Listed here are the maximum atomic spin moment and gap between filled and empty levels of 9 point defects in crystals that contain oxygen, as obtained from TPSS calculations run in VASP 6.6.1. Before these calculations, all structures were relaxed with r2SCAN.

| crystal | crystal structure | defect | max. spin moment of an atom (μB) | gap between filled and empty levels (eV) |
|---|---|---|---|---|
| ZrHfO4 | P-4m2 | Zr vacancy, cell of 23 atoms | 0.6 | 0.62 |
| MnAgPO4 | P-1 | Sn-doped, cell of 28 atoms | 4.5 | 0.08 |
| ZnCu2O4 | I4_1/a | Zn-on-Cu antisite, cell of 28 atoms | 0.2 | 0.17 |
| Ta2O5 | C2/c | Ta vacancy, cell of 27 atoms | 0.4 | 1.36 |
| MgZn3O4 | P3m1 | Mn-doped, cell of 32 atoms | 1.0 | 0.00 |
| Si3SnO8 | Immm | Si vacancy (site 1 of 2), cell of 35 atoms | 0.5 | 0.00 |
| ZrHfGe2O8 | I-4 | 25% Ga | 0.1 | 0.00 |
| CoH4Cl2O2 | C2/m | Ni-doped, cell of 36 atoms | 2.6 | 1.18 |
| Hf2GeSnO8 | Pmmm | Hf vacancy (site 2 of 3), cell of 23 atoms | 0.5 | 0.00 |

Sorting the crystals by maximum atomic spin moment does not bring the gap between filled and empty levels into any recognisable order.